For 13 crystals of space group R3m, the minimum direct gaps below were calculated with HSE06 using VASP 6.6.1. The structures used here are those relaxed with PBEsol. Unlike the other columns, the mean atomic mass comes from the formula alone.

\begin{tabular}{lrr}
\hline
crystal & minimum direct gap (eV) & mean atomic mass (u) \\
\hline
Cd4HgTe5 & 1.020 & 128.82 \\
CdHgS2 & 1.174 & 94.28 \\
MgPbSeS & 1.747 & 85.63 \\
YInSeS & 2.435 & 78.69 \\
NbCu3Se3S & 2.792 & 69.06 \\
Al2Ga3SbAs4 & 0.634 & 68.46 \\
KLaBrN & 3.639 & 67.98 \\
TiCdP2 & 1.658 & 55.56 \\
Zn4CdS5 & 2.813 & 53.42 \\
GeS & 0.428 & 52.34 \\
MgGeSeS & 1.705 & 51.99 \\
NaAlBrN & 0.343 & 35.97 \\
MgSiN2 & 2.833 & 20.10 \\
\hline
\end{tabular}

The mean atomic mass shows no clear dependence on the minimum direct gap in these data. The minimum direct gap is largest for KLaBrN and smallest for NaAlBrN, at 3.639 eV and 0.343 eV. NbCu3Se3S and MgSiN2 are close in minimum direct gap, at 2.792 eV and 2.833 eV, yet far apart in mean atomic mass, at 69.06 u and 20.10 u. Such calculations leave open whether all of these crystals can be made, and some have never existed beyond paper.